The table below lists the surface energy and mean nearest-neighbour distance of 10 films that contain tantalum, calculated with SevenNet-l3i5 in SevenNet 0.13.0.

| crystal | crystal structure | film | surface energy (J/m²) | mean nearest-neighbour distance (Å) |
|---|---|---|---|---|
| TaAl2Ni(100) | I-4m2 | 7.5 Å | 1.8 | 2.579 |
| ScTaFeRu(110) | P4mm | 6.6 Å | 1.7 | 2.568 |
| TaNi3(100) | Pmmn | 8.4 Å | 1.6 | 2.507 |
| TaNbC2(010) | C2/m | 7.9 Å | 2.5 | 2.173 |
| Ba2TaBiO6(010) | C2/m | 9.0 Å | 0.7 | 2.163 |
| Ta3CN2(010) | Cm | 7.4 Å | 2.6 | 2.136 |
| TaC(110) | zinc blende | 6.8 Å | 1.8 | 2.037 |
| TaNbN2(100) | Imm2 | 5.8 Å | 2.5 | 2.011 |
| TaVO4(100) | I-4m2 | 5.8 Å | 0.9 | 1.919 |
| LiTaO3(11-20) | R3c | 7.8 Å | 1.2 | 1.917 |

The mean nearest-neighbour distance ranges from 1.917 Å for LiTaO3(11-20) up to 2.579 Å for TaAl2Ni(100). Sorting by surface energy does not sort the crystals by mean nearest-neighbour distance in any clear way, so the two seem unrelated in this table.